# Density and volume per atom of crystals of three elements

I ran PBEsol calculations in GPAW for 9 crystals of three elements. The table gives their density and volume per atom. The mean atomic mass is simply taken from the composition.

```
crystal    structure  density (g/cm³)  mean atomic mass (u)  volume per atom (Å³)
BaCa2Bi2       P-3m1             5.34                 127.1                 39.49
Si2GeN4        I-42d             4.28                  26.4                 10.25
AlB3N4         P-43m             3.44                  14.4                  6.97
In6FeOs       Pmn2_1             9.13                 116.9                 21.26
FeCoB2        P2_1/m             7.37                  34.1                  7.68
AlGa2Sb3          Cm             5.12                  88.6                 28.73
Nb2Cd3Sb4      P-43m             6.61                 112.2                 28.21
BiSbTe3           C2             7.38                 142.7                 32.11
GeSn3O8          R3m             2.89                  46.4                 26.65
```

BaCa2Bi2 comes out with the largest volume per atom, 39.49 Å³. At the other end is AlB3N4, with 6.97 Å³. Crystals with a higher mean atomic mass mostly have a larger volume per atom as well. It is a tendency, not a strict rule. Compare In6FeOs with AlGa2Sb3. In6FeOs has the higher mean atomic mass of the two, 116.9 u against 88.6 u. Its volume per atom is still smaller, 21.26 Å³ against 28.73 Å³. For the 3 crystals that contain antimony, I get a mean volume per atom of 29.68 Å³. The remaining ones give 18.72 Å³.